# Crystals of space group R3m that contain copper, with formation energy and density of states near the Fermi level

For each of 14 crystals of space group R3m that contain copper, formation energy and density of states near the Fermi level are given. These were obtained with PBE, run in VASP 6.6.1.

```
crystal     formation energy (eV/atom)  DOS within 0.2 eV of the Fermi level (states/eV per atom)
Li4CuAgBi2                      −0.332                                                      0.059
InCuSe2                         −0.394                                                      0.151
Zn2CuGeO4                       −1.032                                                      0.352
GaCuO2                          −1.061                                                      0.384
Al2Cu2Pt                        −0.262                                                      0.396
InCuO2                          −0.888                                                      0.405
ZnCuSe2                         −0.390                                                      0.523
Zn3Cu2O5                        −1.002                                                      0.581
AlNiCuIr                        −0.212                                                      0.764
Cu4TeSeS2                       −0.125                                                      0.767
MgCu4S5                         −0.380                                                      0.803
Ti4CrFe2Cu                      −0.199                                                      0.827
Cu5TeSe2S2                      −0.125                                                      0.841
Cu5SeS4                         −0.165                                                      0.851
```

A tendency is seen: as the formation energy rises, the density of states near the Fermi level mostly rises with it. The trend is not followed by Li4CuAgBi2 and Zn3Cu2O5. The formation energy of Li4CuAgBi2 is higher (−0.332 eV/atom, against −1.002 eV/atom for Zn3Cu2O5), while the density of states near the Fermi level of Li4CuAgBi2, at 0.059 states/eV per atom, is lower than the 0.581 states/eV per atom of Zn3Cu2O5. The formation energy of InCuSe2 (−0.394 eV/atom) is close to that of ZnCuSe2 (−0.390 eV/atom). Their density of states near the Fermi level, however, is 0.151 states/eV per atom and 0.523 states/eV per atom respectively.